The table below lists the mean nearest-neighbour distance and effective hole mass of 11 crystals of three elements, calculated with HSE06 in VASP 6.6.1.

| crystal | mean nearest-neighbour distance (Å) | hole mass (mₑ) |
|---|---|---|
| Ca3SnSe4 (Pm-3m) | 2.984 | 0.033 |
| CaMg2Se3 (P-3m1) | 2.779 | 0.398 |
| NaAlTe2 (I-42d) | 2.742 | 0.493 |
| Mg5TeSe4 (I4/m) | 2.684 | 0.369 |
| Al3GaP4 (Amm2) | 2.367 | 0.310 |
| ZnSiP2 (I-42d) | 2.283 | 0.306 |
| B4SbP3 (I-42m) | 1.994 | 0.272 |
| YAlO3 (cubic perovskite) | 1.990 | 0.732 |
| LaCuO2 (R-3m) | 1.972 | 2.983 |
| ZnSiN2 (Pna2_1) | 1.812 | 1.079 |
| V2Zn2O7 (C2/m) | 1.749 | 1.895 |

The effective hole mass and the mean nearest-neighbour distance tend to move in opposite directions: crystals with a larger effective hole mass mostly show a smaller mean nearest-neighbour distance. CaMg2Se3 departs from this tendency: its effective hole mass is larger than that of B4SbP3 (0.398 mₑ against 0.272 mₑ), yet its mean nearest-neighbour distance is larger (2.779 Å against 1.994 Å). Among these crystals, the mean nearest-neighbour distance is largest for Ca3SnSe4 (2.984 Å) and smallest for V2Zn2O7 (1.749 Å).